Calculated distance to the site's neighbours and change in volume per atom of point defects in crystals that contain arsenic

Below are the distance to the site's neighbours and change in volume per atom of 13 point defects in crystals that contain arsenic. All values were calculated at the PET-OMat-S level with UPET 0.3.1.

```
crystal       crystal structure                                                                defect  mean distance to neighbours (Å)  change in volume (%)
AlAs                zinc blende                                            In-doped, cell of 32 atoms                            2.636                   1.4
Al5SbAs3P                   R3m                                            Ge-doped, cell of 40 atoms                            2.444                   0.2
GaAs                zinc blende                                            Cd-doped, cell of 32 atoms                            2.619                   1.2
CdGeAs2                    Amm2                                                                25% In                            2.717                   1.1
AlIn2As2P                  P3m1                                            Sn-doped, cell of 24 atoms                            2.614                   0.6
CaGa2As2                   R-3m                                            Ge-doped, cell of 35 atoms                            2.539                   0.5
Al2Ga2As3P                P-4m2   Si-doped, +0.5% biaxial strain in the (001) plane, cell of 32 atoms                            2.416                  −0.3
Ga2In3AsP4                  R3m                                            Si-doped, cell of 30 atoms                            2.498                   0.4
Al4AsP3                    Amm2                                                              12.5% Pb                            2.664                   4.3
AlGa2As3                   P3m1                                            Hg-doped, cell of 36 atoms                            2.629                   1.2
GaInAsP                    Pmm2                                            Si-doped, cell of 32 atoms                            2.496                   0.4
InAs                       Imm2  Zn-doped, +2.25% biaxial strain in the (110) plane, cell of 32 atoms                            2.552                  −0.9
Al5Ga3Sb4As4               P3m1                                                              6.67% Be                            2.386                  −1.2
```

The distance to the site's neighbours ranges from 2.386 Å for Al5Ga3Sb4As4 with 6.67% Be to 2.717 Å for CdGeAs2 with 25% In. There is a general tendency for the change in volume per atom to be larger in crystals whose distance to the site's neighbours is larger, with some departures. Compare Zn-doped InAs with Si-doped GaInAsP. The distance to the site's neighbours is 2.552 Å for Zn-doped InAs and 2.496 Å for Si-doped GaInAsP, so it is larger for Zn-doped InAs, yet the change in volume per atom of Zn-doped InAs, −0.9 %, is smaller than the 0.4 % of Si-doped GaInAsP. A mean distance to the site's neighbours of 2.512 Å is found for the 7 crystals that contain gallium, compared with 2.604 Å for the remainder.